For 20 crystals that contain silicon, the minimum direct gaps were calculated with SCAN using VASP 6.6.1, and the results are given in the following table. The crystal structures had been relaxed with PBE before these calculations were made. The column of mean atomic mass followed from the formula alone and was not part of the calculated results.

| crystal | structure | minimum direct gap (eV) | mean atomic mass (u) |
|---|---|---|---|
| SiO2 | P6_222 | 6.25 | 20.0 |
| Si3N4 | Fd-3m | 3.94 | 20.0 |
| SiO2 | Pna2_1 | 6.19 | 20.0 |
| HfSiGeS6 | P2 | 1.78 | 52.4 |
| SiSn | zinc blende | 0.59 | 73.4 |
| ZnSiCl6 | R-3 | 2.70 | 38.3 |
| YScSi2O7 | C2 | 5.36 | 27.5 |
| ZnSiN2 | Pna2_1 | 3.94 | 30.4 |
| SnSiO4 | R-3m | 2.15 | 35.1 |
| HfSiO4 | F-43m | 5.28 | 45.1 |
| Si2Sn | C2/m | 0.85 | 58.3 |
| Si2CN4 | Aea2 | 4.94 | 17.7 |
| Si3N4 | I-43d | 4.81 | 20.0 |
| Si4Ge3Sn | R3m | 0.36 | 56.1 |
| Si4SN4O | Cm | 5.40 | 21.6 |
| SiGeSn2O8 | Cmmm | 1.63 | 38.8 |
| Si4GeC5 | R3m | 3.09 | 24.5 |
| ZnSiN2 | P3m1 | 0.94 | 30.4 |
| HfSiGeO6 | P2 | 4.95 | 41.7 |
| SiGeSnO6 | P2 | 3.27 | 35.0 |

Crystals with a larger minimum direct gap tended to have a lower mean atomic mass. Compared with Si4GeC5, HfSiO4 had a larger minimum direct gap, 5.28 eV against 3.09 eV, and yet a higher mean atomic mass, 45.1 u against 24.5 u, contrary to the tendency. In the comparison of HfSiGeO6 with ZnSiN2 (P3m1), the tendency did not hold either. HfSiGeO6 reached the larger minimum direct gap of the two (4.95 eV versus 0.94 eV), yet its mean atomic mass (41.7 u) was higher than that of ZnSiN2 (P3m1) (30.4 u). The 6 crystals that contain tin had a mean minimum direct gap of 1.47 eV, compared with 4.25 eV for the others.